Computed values for point defects in crystals that contain molybdenum: maximum shift of a host atom and defect formation energy

The table below lists the maximum shift of a host atom and defect formation energy of 9 point defects in crystals that contain molybdenum, all calculated with PET-OMAD-S in UPET.

| crystal | crystal structure | defect | max. shift of a host atom (Å) | defect formation energy (eV) |
|---|---|---|---|---|
| MoP | NiAs type | P interstitial, +1% biaxial strain in the (0001) plane, cell of 37 atoms | 0.94 | 2.60 |
| TaV2MoC4 | C2/m | Mo-on-V antisite, cell of 32 atoms | 0.09 | 1.16 |
| TiMoN2 | P-3m1 | B interstitial, cell of 37 atoms | 0.11 | 2.31 |
| TaNbMo2C2 | P3m1 | B interstitial, cell of 25 atoms | 0.08 | -0.07 |
| TaV4Mo | F-43m | Mo-on-Ta antisite, cell of 24 atoms | 0.02 | 0.39 |
| WMo7N8 | Cm | Mo vacancy (site 4 of 5), cell of 31 atoms | 0.13 | 1.44 |
| Al5CuWMo | P4/mmm | Cu-on-W antisite, cell of 32 atoms | 0.08 | 0.21 |
| RuMo | WC type | Ru-on-Mo antisite, cell of 36 atoms | 0.03 | -0.31 |
| Zr2Hf2MoC5 | R-3m | Hf vacancy, cell of 29 atoms | 0.19 | 7.92 |

The values of defect formation energy span the interval between the Ru-on-Mo antisite in RuMo, at -0.31 eV, and the Hf vacancy in Zr2Hf2MoC5, at 7.92 eV. Crystals with a higher defect formation energy tend to have a larger maximum shift of a host atom as well, although the relation is not strict. A case that does not fit is that of the Mo-on-Ta antisite in TaV4Mo and the B interstitial in TaNbMo2C2. The defect formation energy is 0.39 eV for the Mo-on-Ta antisite in TaV4Mo and -0.07 eV for the B interstitial in TaNbMo2C2, and the maximum shift of a host atom is 0.02 Å and 0.08 Å, so the crystal with the higher defect formation energy here has the smaller maximum shift of a host atom.